**Crystals of space group P1 compared by formation energy and effective electron mass**

The rows hold 9 crystals of space group P1. Their formation energy and effective electron mass are calculated values, obtained with PBE in SIESTA. The mean atomic mass is not a calculated result. It follows from the formula.

| crystal | mean atomic mass (u) | formation energy (eV/atom) | electron mass (mₑ) |
|---|---|---|---|
| Al2In2SbAs2P | 73.3 | -0.3099 | 0.06 |
| Li2AsPSe4 | 54.5 | -0.5732 | 0.34 |
| AlGaIn2SeS5 | 56.6 | -0.6550 | 0.06 |
| Mg3Zn3Hg2Se4S4 | 69.6 | -0.8321 | 0.13 |
| Mg4Si2GeSnN8 | 28.5 | -0.8872 | 0.29 |
| ZnNiO2 | 39.0 | -0.9416 | 0.29 |
| Zn4AsPH2O10 | 29.4 | -1.5617 | 0.39 |
| Si2GeSn3O12 | 37.6 | -1.6610 | 0.50 |
| Zr3HfO8 | 48.3 | -3.5915 | 1.59 |

Where the effective electron mass is larger, the formation energy is mostly lower. Exceptions exist. Take Li2AsPSe4: its effective electron mass, 0.34 mₑ, is larger than that of Mg3Zn3Hg2Se4S4, 0.13 mₑ. Yet its formation energy, -0.5732 eV/atom, is higher than that of Mg3Zn3Hg2Se4S4, -0.8321 eV/atom. The 4 crystals that contain oxygen have a mean effective electron mass of 0.69 mₑ. The others average 0.18 mₑ.